## Calculated density and volume per atom for crystals of space group P4/nmm

This entry collects density and volume per atom of 9 crystals of space group P4/nmm. We calculated everything with PBE, using the unnamed code. The mean atomic mass is not a calculated result. It follows directly from the formula.

| crystal | density (g/cm³) | mean atomic mass (u) | volume per atom (Å³) |
|---|---|---|---|
| LuTa2Ag | 13.1 | 161 | 20.49 |
| Ag2Pb | 10.3 | 141 | 22.78 |
| TaBiO | 11.0 | 135 | 20.36 |
| Te | 5.2 | 128 | 40.99 |
| Sn3Te2 | 6.5 | 122 | 31.44 |
| Cu5Mo | 9.1 | 69 | 12.64 |
| SnO | 5.9 | 67 | 18.99 |
| CrCo2 | 8.3 | 57 | 11.26 |
| GaSiP | 4.2 | 43 | 16.85 |

Roughly speaking, mean atomic mass follows density: a higher density mostly goes with a higher mean atomic mass. CrCo2 and Te don't fit this. The density of CrCo2 is higher (8.3 g/cm³ vs. 5.2 g/cm³), but its mean atomic mass of 57 u is lower than the 128 u of Te. For Te, the heavier atoms are outweighed by a larger volume per atom: 40.99 Å³, compared with 11.26 Å³ for CrCo2. That is why Te is the less dense of the two. The density of LuTa2Ag is highest in the table at 13.1 g/cm³, while that of GaSiP is lowest at 4.2 g/cm³. Volumes from PBE usually come out slightly larger than measured, which makes the densities slightly too low.